**Calculated maximum shift of a host atom, outward shift of the neighbours and defect formation energy of point defects in crystals that contain tin**

The following table contains calculated maximum shift of a host atom, outward shift of the neighbours and defect formation energy for 16 point defects in crystals that contain tin. The calculations were done with PBEsol in VASP.

| crystal | crystal structure | defect | max. shift of a host atom (Å) | mean outward shift of neighbours (Å) | defect formation energy (eV) |
|---|---|---|---|---|---|
| HfSnO4 | Cmmm | Sn vacancy, −0.75% biaxial strain in the (001) plane, cell of 23 atoms | 0.901 | 0.29 | 10.5 |
| Si5SnC6 | P3m1 | Si vacancy (site 4 of 5), cell of 47 atoms | 0.367 | 0.24 | 7.4 |
| SnC | wurtzite | Sn vacancy, cell of 35 atoms | 0.211 | 0.20 | 6.5 |
| Mg2SnO4 | spinel | Mg vacancy, cell of 27 atoms | 0.198 | 0.16 | 9.4 |
| Si6GeSn | P-42m | Sn-on-Ge antisite, cell of 32 atoms | 0.140 | 0.14 | 0.3 |
| Sn3TeSeS | P3m1 | Sn vacancy (next to 3 S and 3 Se), cell of 23 atoms | 0.250 | 0.13 | 0.9 |
| Li7Sn2 | Cmmm | Li-on-Sn antisite (next to 13 Li and 1 Sn), cell of 36 atoms | 0.135 | 0.07 | −0.2 |
| Sn4Se3S5 | R3m | Se-on-S antisite (site 1 of 3), cell of 24 atoms | 0.030 | 0.01 | 0.2 |
| Si5GeSn2 | R3m | Si-on-Ge antisite, cell of 32 atoms | 0.042 | −0.03 | 0.0 |
| AgPd2Sn2 | P3m1 | Pd-on-Ag antisite, cell of 30 atoms | 0.124 | −0.04 | −0.4 |
| GeSnTeS | R3m | Te vacancy, cell of 27 atoms | 0.594 | −0.05 | 1.9 |
| TiSn3SeS7 | Cm | Se-on-Sn antisite (next to 6 S), cell of 24 atoms | 0.093 | −0.06 | 1.8 |
| SnSiO4 | Cmmm | Si-on-Sn antisite, cell of 24 atoms | 0.229 | −0.17 | −2.7 |
| Si3Sn3N8 | Pm | Si-on-Sn antisite (site 2 of 3), cell of 28 atoms | 0.404 | −0.25 | −3.9 |
| Si4SnC | Imm2 | Si vacancy (site 2 of 4), cell of 29 atoms | 0.535 | −0.36 | −0.4 |
| Si3Sn | R3m | Si vacancy (next to 3 Si and 1 Sn), cell of 27 atoms | 2.056 | −0.46 | 1.7 |

Of the crystals in the table, the Sn vacancy in HfSnO4 has the largest outward shift of the neighbours (0.29 Å) and the Si vacancy in Si3Sn the smallest (−0.46 Å). There is a general tendency for the defect formation energy to be higher when the outward shift of the neighbours is larger. The tendency does not hold for the Pd-on-Ag antisite in AgPd2Sn2 and the Si vacancy in Si3Sn. The outward shift of the neighbours of the Pd-on-Ag antisite in AgPd2Sn2 is larger (−0.04 Å, against −0.46 Å for the Si vacancy in Si3Sn). Its defect formation energy is lower (−0.4 eV, against 1.7 eV). Of the crystals in the table, 7 contain silicon. Their mean outward shift of the neighbours is −0.13 Å, while that of the others is 0.08 Å. All defects considered here are neutral. I give their energies for atoms exchanged with the pure elements.